### Results for crystals of space group Imm2 that contain nitrogen: lattice parameter c and band gap

The table below lists the lattice parameter c and band gap of 11 crystals of space group Imm2 that contain nitrogen, as calculated with PBE+D3(BJ) in the unnamed code. It should be kept in mind that the mean atomic mass follows from the composition and was not calculated.

```
crystal     c (Å)  band gap (eV)  mean atomic mass (u)
Al4B4P5N3  5.0011           0.00                    22
AlP3N4     4.6591           0.00                    22
Al2B2P3N   5.4357           0.00                    23
Ga3AlN4    5.5359           1.45                    37
GaB3P2N2   5.0921           1.25                    24
InB3P2N2   5.5290           0.36                    30
AlB3P2N2   5.0046           1.02                    19
ScB3N4     5.0677           0.00                    17
AlBN2      4.5538           2.35                    16
Al2B2PN3   4.4601           0.00                    19
InB3N4     5.1183           0.00                    25
```

- The lattice parameter c ranges from 4.4601 Å for Al2B2PN3 to 5.5359 Å for Ga3AlN4.
- In general, crystals with a larger lattice parameter c also have a higher mean atomic mass, although the relation is not strict.
- This does not hold for ScB3N4 and AlP3N4. The lattice parameter c is 5.0677 Å for ScB3N4 and 4.6591 Å for AlP3N4, whereas the mean atomic mass is 17 u for ScB3N4 and 22 u for AlP3N4, so that the mean atomic mass of ScB3N4 is lower.
- Where only one element changes, moving down a group of the periodic table, the lattice parameter c rises at each step: AlB3P2N2 5.0046 Å, GaB3P2N2 5.0921 Å, InB3P2N2 5.5290 Å.

Not every crystal considered here is necessarily one that can be made. Calculations of this kind do not decide that, and some of the crystals exist only on paper.